### Computed maximum zone-centre phonon frequency without LO shift, minimum optical phonon frequency and lattice parameter a for a set of crystals of space group R-3m that contain bromine

The table lists the maximum zone-centre phonon frequency without LO shift, minimum optical phonon frequency and lattice parameter a of 8 crystals of space group R-3m that contain bromine, which I calculated with PBEsol in Quantum ESPRESSO.

```
crystal	max. phonon at Γ, no LO shift (cm⁻¹)	min. optical phonon at Γ (cm⁻¹)	a (Å)
Ca2BrN	411.5	97	3.6637
Sr2BrN	373.0	80	3.8858
Na5BrCl4	242.1	50	4.0134
Ba2BrN	348.8	61	4.0903
Ca2PBr	265.6	77	4.1741
In2BrCl	120.6	40	4.5241
Tl2BrCl	126.5	34	4.5551
NaBrF2	486.0	-80	5.5271
```

Of all entries, NaBrF2 shows the largest lattice parameter a, at 5.5271 Å, while the smallest lattice parameter a belongs to Ca2BrN, at 3.6637 Å. The lattice parameter a and the minimum optical phonon frequency tend to run against each other: a larger lattice parameter a mostly comes with a lower minimum optical phonon frequency. This does not hold for Ca2PBr and Na5BrCl4. With 4.1741 Å against 4.0134 Å, Ca2PBr has the larger lattice parameter a, yet its minimum optical phonon frequency is higher: 77 cm⁻¹ against 50 cm⁻¹. In the series Ca2BrN 3.6637 Å, Sr2BrN 3.8858 Å, Ba2BrN 4.0903 Å, where one element moves down a group, the lattice parameter a rises at each step. Split by whether they contain nitrogen, the crystals give mean lattice parameters a of 3.8799 Å (the 3 that do) and 4.5588 Å (the rest). A reminder on reading the table: I write imaginary phonon frequencies with a minus sign, and a structure with any of them is not stable in this form.